### Crystals of space group R32 that contain oxygen compared by formation energy and volume per atom

The table below lists the formation energy and volume per atom of 8 crystals of space group R32 that contain oxygen, all calculated with MACE-MPA-0 in MACE.

```
crystal        formation energy (eV/atom)  volume per atom (Å³)
YTiAl2O6                            −3.13                  9.94
SrAl2B2O7                           −3.01                 14.32
MgNbAl2O6                           −2.76                  9.58
LaAl2RuO6                           −2.46                 10.52
CdTiO3                              −2.34                 12.19
NaSr6LiIr2O12                       −2.25                 14.32
GaIn3O6                             −1.77                 12.37
KP2HO6                              −1.08                  8.29
```

At the top end for formation energy is KP2HO6 with −1.08 eV/atom. At the bottom is YTiAl2O6 with −3.13 eV/atom. The volume per atom and the formation energy don't appear to be related in any obvious way here. Averaged over the 4 crystals that contain aluminium, the formation energy is −2.84 eV/atom, compared with −1.86 eV/atom for the others.